Table of density, volume per atom and band gap for crystals of space group P4/nmm

We calculated the density, volume per atom and band gap of 17 crystals of space group P4/nmm with HSE06, using VASP 6.6.1. The table collects the results.

| crystal | density (g/cm³) | volume per atom (Å³) | band gap (eV) |
|---|---|---|---|
| Na2BH4ClO4 | 2.085 | 10.6 | 6.609 |
| CaHF | 2.451 | 13.6 | 3.822 |
| RbKS | 2.545 | 34.1 | 3.109 |
| Na2InH4ClO4 | 2.718 | 13.5 | 5.194 |
| RbLiS | 2.918 | 23.6 | 3.848 |
| Na2InH4BrO4 | 3.074 | 13.9 | 4.784 |
| CsRbS | 3.428 | 40.4 | 2.830 |
| ScAlN2 | 4.169 | 10.0 | 1.292 |
| SrZnAsF | 5.274 | 19.4 | 1.536 |
| MgZnO2 | 5.282 | 9.6 | 3.793 |
| ScGaN2 | 5.657 | 10.5 | 1.488 |
| ZrS | 5.790 | 17.7 | 0.000 |
| ZrTeO | 6.260 | 20.8 | 1.388 |
| ScInN2 | 6.522 | 12.0 | 1.538 |
| CaHfN2 | 6.557 | 15.6 | 2.863 |
| WO3 | 6.929 | 13.9 | 1.738 |
| Pb2SeS | 7.788 | 28.0 | 0.800 |

The band gap ranges from 0.000 eV for ZrS up to 6.609 eV for Na2BH4ClO4. Crystals with a larger band gap mostly have a lower density.

Compare CaHfN2 and ScAlN2. The band gap of CaHfN2 is larger, 2.863 eV against 1.292 eV, but its density is higher: 6.557 g/cm³ against 4.169 g/cm³. Mean band gap: 5.529 eV for the 3 crystals that contain sodium, 2.146 eV for all others.